Using SIESTA 5.4.2 with PBEsol, we calculated the density of states near the Fermi level and density of 11 crystals that contain copper. Here are the numbers. The mean atomic mass needs no calculation of this kind, since the formula fixes it.

| crystal | structure | mean atomic mass (u) | DOS within 0.2 eV of the Fermi level (states/eV per atom) | density (g/cm³) |
|---|---|---|---|---|
| SrZnCuGe2 | I-4m2 | 72 | 0.22 | 6.376 |
| SrLaCuO4 | I4mm | 51 | 0.26 | 6.471 |
| Cu2AgSn | Pmn2_1 | 88 | 0.28 | 9.424 |
| Al2CuAg2 | Immm | 67 | 0.28 | 7.261 |
| LiCu5 | P6/mmm | 54 | 0.29 | 6.809 |
| Cu2AuSn | P3m1 | 111 | 0.33 | 11.153 |
| ZnCuSi | P-62m | 52 | 0.35 | 6.281 |
| Cu2Au2BiSb | I4mm | 142 | 0.40 | 12.393 |
| InCuSn | P4mm | 99 | 0.41 | 8.065 |
| CoCu2Pt | Pmmm | 95 | 1.15 | 12.954 |
| Co2Cu3O5 | R-3m | 39 | 1.24 | 7.101 |

There is a tendency for a higher density to come with a higher mean atomic mass, with some exceptions. For Co2Cu3O5 against SrZnCuGe2 it works the other way: the higher density belongs to Co2Cu3O5 (7.101 g/cm³ against 6.376 g/cm³), but the mean atomic mass of Co2Cu3O5 is lower (39 u against 72 u). SrZnCuGe2 has the heavier atoms but still the lower density, since they are spread over 18.84 Å³ per atom, compared with 9.08 Å³ in Co2Cu3O5. For the density, the range runs from 6.281 g/cm³ for ZnCuSi up to 12.954 g/cm³ for CoCu2Pt.